# Table of transverse speed of sound, elastic constant C44 and maximum zone-centre phonon frequency without LO shift: crystals of space group P6_3/mmc

The table gives transverse speed of sound, elastic constant C44 and maximum zone-centre phonon frequency without LO shift for 16 crystals of space group P6_3/mmc, calculated with PET-MAD-S 1.6 in UPET 0.3.1.

| crystal | transverse speed of sound (km/s) | C44 (GPa) | max. phonon at Γ, no LO shift (cm⁻¹) |
|---|---|---|---|
| NaAuAs | 1.39 | 7.5 | 203 |
| NaCuAs | 1.99 | 13.2 | 270 |
| Li2MgSn | 2.75 | 13.2 | 361 |
| InPd2 | 1.70 | 18.8 | 201 |
| CuAu2Sn3 | 1.52 | 24.1 | 205 |
| NaPd2 | 2.20 | 26.2 | 283 |
| BaIn2P2 | 2.49 | 30.8 | 270 |
| AlInS3 | 2.91 | 43.1 | 455 |
| Si | 4.91 | 46.0 | 509 |
| CaCuN | 3.23 | 53.9 | 288 |
| Zr2RuN | 3.25 | 59.2 | 469 |
| HfTiSi | 2.90 | 75.6 | 323 |
| TiAlMo2C2 | 4.03 | 129.0 | 647 |
| Ti2SiN | 4.74 | 150.4 | 560 |
| ZrHfN2 | 3.91 | 168.3 | 602 |
| Ta3Al3C5 | 3.91 | 175.8 | 885 |

- A higher maximum zone-centre phonon frequency without LO shift tends to go with a higher transverse speed of sound, though not in every case.
- Not every pair follows the tendency. Ta3Al3C5 has a higher maximum zone-centre phonon frequency without LO shift than Si (885 cm⁻¹ and 509 cm⁻¹), but its transverse speed of sound is lower (3.91 km/s and 4.91 km/s).
- Li2MgSn and CaCuN give one more counter-example. With the higher maximum zone-centre phonon frequency without LO shift of the two, 361 cm⁻¹ against 288 cm⁻¹, Li2MgSn still has the lower transverse speed of sound: 2.75 km/s against 3.23 km/s.
- The transverse speed of sound ranges from 1.39 km/s for NaAuAs to 4.91 km/s for Si.